## Crystals that contain zirconium: density and mean nearest-neighbour distance

Below are density and mean nearest-neighbour distance for 18 crystals that contain zirconium. These are calculated values, obtained with SevenNet-0+D3(BJ) in SevenNet. Mean atomic masses are given from the formula and are not calculation results.

| crystal | structure | mean atomic mass (u) | density (g/cm³) | mean nearest-neighbour distance (Å) |
|---|---|---|---|---|
| Zr2HfTiO8 | P2 | 45 | 5.4 | 2.02 |
| Sr2ZrTiO6 | Pmm2 | 41 | 5.0 | 2.09 |
| ZrTiS6 | Pm | 41 | 3.6 | 2.30 |
| ZrC | P6_3mc | 52 | 5.3 | 2.18 |
| ZrTiO4 | Cmmm | 34 | 4.8 | 2.00 |
| Sr2ZrPbO6 | Pmm2 | 57 | 6.3 | 2.20 |
| BaZrI2O2 | P4mm | 86 | 5.9 | 2.62 |
| BaSc2ZrO6 | P4/mmm | 41 | 5.3 | 2.15 |
| ZrO2 | fluorite | 41 | 6.1 | 2.22 |
| ZrHfSi2O8 | I-4 | 38 | 6.4 | 1.74 |
| ZrHf2S6 | P-3m1 | 71 | 5.5 | 2.55 |
| ZrTi3O8 | Cm | 30 | 4.1 | 1.93 |
| ZrO2 | Pnma | 41 | 3.1 | 2.02 |
| Sr2ZrTiO6 | I4/m | 41 | 5.2 | 2.11 |
| BaCaZrHfO6 | Pm | 54 | 6.3 | 2.16 |
| MgZrF6 | Fm-3m | 29 | 2.9 | 2.00 |
| ZrMo2O8 | P-3m1 | 37 | 3.9 | 1.81 |
| Ba2ZrHfO6 | Fm-3m | 64 | 7.1 | 2.27 |

The mean atomic mass and the mean nearest-neighbour distance tend to increase together in this table. Compare BaCaZrHfO6 with ZrTiS6. The mean atomic mass is 54 u for BaCaZrHfO6 and 41 u for ZrTiS6. The mean nearest-neighbour distance is 2.16 Å for BaCaZrHfO6 and 2.30 Å for ZrTiS6, so BaCaZrHfO6 has the smaller mean nearest-neighbour distance despite its higher mean atomic mass.